Results for crystals that contain silicon: density, band gap and volume per atom

The table lists density, band gap and volume per atom for 6 crystals that contain silicon, calculated with revPBE+D3 in SIESTA 5.4.2. The mean atomic mass is not a result of the calculations, but follows directly from the chemical formula.

| crystal | mean atomic mass (u) | density (g/cm³) | band gap (eV) | volume per atom (Å³) |
|---|---|---|---|---|
| Si3N4 (P6_3/m) | 20.0 | 3.14 | 4.151 | 10.60 |
| SiC (zinc blende) | 20.0 | 3.17 | 1.405 | 10.50 |
| MgSiAs2 (I-42d) | 50.6 | 3.57 | 1.294 | 23.53 |
| MgSiO3 (R32) | 20.1 | 3.73 | 4.754 | 8.93 |
| MgZnSi2O6 (R3) | 24.2 | 4.45 | 4.047 | 9.03 |
| ZnSiO3 (R32) | 28.3 | 5.15 | 3.256 | 9.12 |

Among these crystals, MgSiAs2 has the largest volume per atom, 23.53 Å³, and MgSiO3 has the smallest, 8.93 Å³. On the whole, volume per atom and band gap move in opposite directions here: where the volume per atom is larger, the band gap is mostly smaller. A departure from this pattern is seen for Si3N4 and ZnSiO3. Their volumes per atom are 10.60 Å³ and 9.12 Å³, so Si3N4 has the larger volume per atom, but the band gaps are 4.151 eV and 3.256 eV, so the band gap of Si3N4 is larger.